Calculated change in volume per atom and distance to the site's neighbours of point defects in crystals that contain tellurium

The table below lists the change in volume per atom and distance to the site's neighbours of 6 point defects in crystals that contain tellurium, as calculated with SG4 in VASP.

| crystal | crystal structure | defect | change in volume (%) | mean distance to neighbours (Å) |
|---|---|---|---|---|
| In2CuAgTe2Se2 | C2 | Sb-doped, cell of 32 atoms | −0.267 | 2.685 |
| PdTe | NiAs type | Bi-doped, cell of 32 atoms | 0.322 | 2.845 |
| CuAgHgSnTe4 | I-4 | Mg-doped, cell of 40 atoms | 1.903 | 2.780 |
| ZnCuAgSiTe4 | I-4 | B-doped, cell of 32 atoms | −2.593 | 2.298 |
| In3CuP2Te2 | P-4m2 | S-doped, cell of 32 atoms | 0.872 | 2.638 |
| HgTe | zinc blende | B-doped, cell of 32 atoms | −3.169 | 2.319 |

Of the crystals listed, Mg-doped CuAgHgSnTe4 has the largest change in volume per atom, at 1.903 %, and B-doped HgTe the smallest change in volume per atom, at −3.169 %. The distance to the site's neighbours and the change in volume per atom rise together in most cases, though not in every pair of crystals. Sb-doped In2CuAgTe2Se2 departs from this tendency. Its distance to the site's neighbours is larger than that of S-doped In3CuP2Te2 (2.685 Å against 2.638 Å), yet its change in volume per atom is smaller (−0.267 % against 0.872 %).